Here we compare 10 point defects in crystals that contain molybdenum in terms of their change in volume per atom, distance to the site's neighbours, gap between filled and empty levels and maximum atomic spin moment. The values were computed with r2SCAN, using the unnamed code.

| crystal | crystal structure | defect | change in volume (%) | mean distance to neighbours (Å) | gap between filled and empty levels (eV) | max. spin moment of an atom (μB) |
|---|---|---|---|---|---|---|
| Na2MoO4 | spinel | Nb-doped, cell of 28 atoms | 1.1 | 1.85 | 0.0 | 0.200 |
| W3MoO12 | P4 | V-doped, cell of 32 atoms | 1.7 | 1.81 | 0.0 | 0.179 |
| SrMoO4 | I4_1/a | K-doped, cell of 48 atoms | 1.0 | 2.70 | 0.0 | 0.055 |
| Ba3MoO6 | C2/m | Lu-doped, cell of 40 atoms | −2.8 | 2.24 | 0.0 | 0.293 |
| AgMo2BiO8 | I-4 | V-doped, cell of 24 atoms | −2.8 | 1.73 | 0.0 | 0.238 |
| CaMoO4 | I4_1/a | V-doped, cell of 48 atoms | −0.3 | 1.72 | 0.0 | 0.206 |
| WMoO6 | P4mm | N-doped, cell of 32 atoms | 0.3 | 1.79 | 0.0 | 0.495 |
| Sr3MoO6 | P2_1/c | P-doped, cell of 40 atoms | 1.8 | 1.70 | 0.2 | 0.531 |
| MoO3 | P2_1/c | P-doped, cell of 32 atoms | 0.0 | 1.54 | 0.8 | 0.513 |
| MoBiF6 | R-3 | Sb-doped, cell of 32 atoms | −1.0 | 2.21 | 2.2 | 1.993 |

As a rule, crystals with a larger maximum atomic spin moment also tend to have a larger gap between filled and empty levels, though the tendency is not strict. Compare P-doped Sr3MoO6 with P-doped MoO3. Although P-doped Sr3MoO6 has the larger maximum atomic spin moment (0.531 μB versus 0.513 μB), its gap between filled and empty levels of 0.2 eV is smaller than that of P-doped MoO3, which is 0.8 eV.